Films with (001) faces compared by maximum atomic spin moment and density of states near the Fermi level

The table lists the maximum atomic spin moment and density of states near the Fermi level of 9 films with (001) faces, calculated with r2SCAN in the unnamed plane-wave code. The crystal structures come from an earlier relaxation with PBEsol.

| crystal | crystal structure | film | max. spin moment of an atom (μB) | DOS within 0.2 eV of the Fermi level (states/eV per atom) |
|---|---|---|---|---|
| Fe2MoB4(001) | Immm | 12.5 Å | 1.982 | 0.36 |
| NbVSe4(001) | P2_1/c | 8.6 Å | 1.549 | 0.39 |
| CrB(001) | Cmcm | 5.8 Å | 1.808 | 0.54 |
| MnSi(001) | P2_13 | 11.2 Å | 3.037 | 0.57 |
| Fe2Si(001) | I4/mmm | 13.2 Å | 2.559 | 0.72 |
| Fe3Co(001) | – | 14 Å, Co at the surface | 2.740 | 0.78 |
| NiPt3(001) | C2/c | 4.4 Å | 1.241 | 0.90 |
| Mn2Fe3(001) | Fmmm | 9.9 Å | 2.725 | 1.01 |
| Ni4Pt3Ru2(001) | – | 12 Å, Ru at the surface | 1.325 | 1.11 |

The data give no clear link between the density of states near the Fermi level and the maximum atomic spin moment.